## Results for point defects in crystals that contain nitrogen: distance to the site's neighbours and density of states near the Fermi level

The table lists 15 point defects in crystals that contain nitrogen with their distance to the site's neighbours and density of states near the Fermi level. All values were calculated with PBEsol in VASP.

| crystal | crystal structure | defect | mean distance to neighbours (Å) | DOS within 0.4 eV of the Fermi level (states/eV per atom) |
|---|---|---|---|---|
| TaNbN | P31m | 11.1% Sb | 2.443 | 0.40 |
| Sc3TiN4 | Pm-3m | 8.33% Cd | 2.305 | 0.17 |
| ZrHfN2 | P-6m2 | 25% O, −1.2% biaxial strain in the (0001) plane | 2.302 | 0.31 |
| Ti7C2N5 | C2/m | 10% P | 2.299 | 0.38 |
| WMo3N4 | P-3m1 | P-doped, cell of 32 atoms | 2.297 | 0.41 |
| TiWCN | P3m1 | 25% Zr | 2.261 | 0.47 |
| Re2N | P6_3/mmc | O-doped, cell of 24 atoms | 2.249 | 0.38 |
| HfTi3N4 | Cmmm | 25% O | 2.243 | 0.37 |
| HfTiBN | R3m | 25% C | 2.221 | 0.28 |
| TaNb3N4 | Cm | C-doped, cell of 24 atoms | 2.216 | 0.26 |
| Zr4Al2CN | P-3m1 | Hf-doped, cell of 32 atoms | 2.210 | 0.38 |
| NbMoN2 | P-6m2 | 6.25% C | 2.192 | 0.37 |
| Nb2N | P-31m | O-doped, cell of 27 atoms | 2.162 | 0.46 |
| Ti4CN3 | Pm-3m | 6.25% Nb | 2.158 | 0.37 |
| TiN | rock salt | 3.7% Nb | 2.149 | 0.40 |

The density of states near the Fermi level spans a range from 0.17 states/eV per atom for Sc3TiN4 with 8.33% Cd to 0.47 states/eV per atom for TiWCN with 25% Zr. The table gives no sign of a clear link between the density of states near the Fermi level and the distance to the site's neighbours.